The table lists the mean nearest-neighbour distance and density of states near the Fermi level of 8 films that contain barium. All values were calculated with PBE in CP2K.

| crystal | crystal structure | film | mean nearest-neighbour distance (Å) | DOS within 0.2 eV of the Fermi level (states/eV per atom) |
|---|---|---|---|---|
| BaSr2Ca(010) | – | 13 Å, Ca at the surface | 4.036 | 1.360 |
| BaSi(001) | – | 10 Å, Ba at the surface | 2.883 | 0.678 |
| BaRu2As2(101) | I4/mmm | 11.9 Å | 2.633 | 0.695 |
| BaSr(010) | – | 13 Å, Ba at the surface | 4.131 | 1.230 |
| Ba3Sr2Si5(001) | – | 10 Å, Sr at the surface | 2.870 | 0.572 |
| Ba4Ca6N5(11-20) | – | 9 Å, Ba at the surface | 2.391 | 0.342 |
| BaNi2As2(110) | C2/m | 11.8 Å | 2.504 | 0.614 |
| BaCr2As2(101) | I4/mmm | 7.8 Å | 2.651 | 0.539 |

There is a trend in the table. Crystals with a larger mean nearest-neighbour distance tend to have a higher density of states near the Fermi level. The trend does not hold for Ba3Sr2Si5(001) and BaRu2As2(101). Ba3Sr2Si5(001) has a mean nearest-neighbour distance of 2.870 Å and BaRu2As2(101) one of 2.633 Å. Still, the density of states near the Fermi level of Ba3Sr2Si5(001) is lower: 0.572 states/eV per atom against 0.695 states/eV per atom. The same happens with BaCr2As2(101) and BaNi2As2(110). BaCr2As2(101) has a larger mean nearest-neighbour distance than BaNi2As2(110), 2.651 Å compared with 2.504 Å. Its density of states near the Fermi level is lower, though: 0.539 states/eV per atom compared with 0.614 states/eV per atom. The 3 crystals that contain strontium have a mean density of states near the Fermi level of 1.054 states/eV per atom. For the rest, the mean is 0.574 states/eV per atom.